The table lists Young's modulus and maximum zone-centre phonon frequency without LO shift for 14 crystals of space group I-42d, calculated at the PBEsol level with the unnamed code.

```
crystal     Young's modulus (GPa)  max. phonon at Γ, no LO shift (cm⁻¹)
MgHgS2                         46                                 352.2
Ga2SiS                         94                                 402.1
TlAgSe2                        36                                 177.5
CdPbAs2                        50                                 198.6
InAuTe2                        43                                 164.6
ScCuSe2                        25                                 281.8
CdSiAs2                        84                                 380.4
Hf2AlPt2Sb                    178                                 300.6
CdGeAs2                        74                                 258.0
In2GeTe                        50                                 238.2
In2BiAs                        51                                 205.8
CdSnAs2                        63                                 222.7
Ga2GeTe                        76                                 286.8
Al2GeSe                        79                                 385.6
```

The maximum zone-centre phonon frequency without LO shift is highest for Ga2SiS, at 402.1 cm⁻¹, and lowest for InAuTe2, at 164.6 cm⁻¹. Where the maximum zone-centre phonon frequency without LO shift is higher, the Young's modulus is usually higher too.

An exception is ScCuSe2: its maximum zone-centre phonon frequency without LO shift is higher than that of CdPbAs2 (281.8 cm⁻¹ against 198.6 cm⁻¹), yet its Young's modulus is lower (25 GPa against 50 GPa). Down the group, the maximum zone-centre phonon frequency without LO shift falls at each step: CdSiAs2 380.4 cm⁻¹, CdGeAs2 258.0 cm⁻¹, CdSnAs2 222.7 cm⁻¹, CdPbAs2 198.6 cm⁻¹.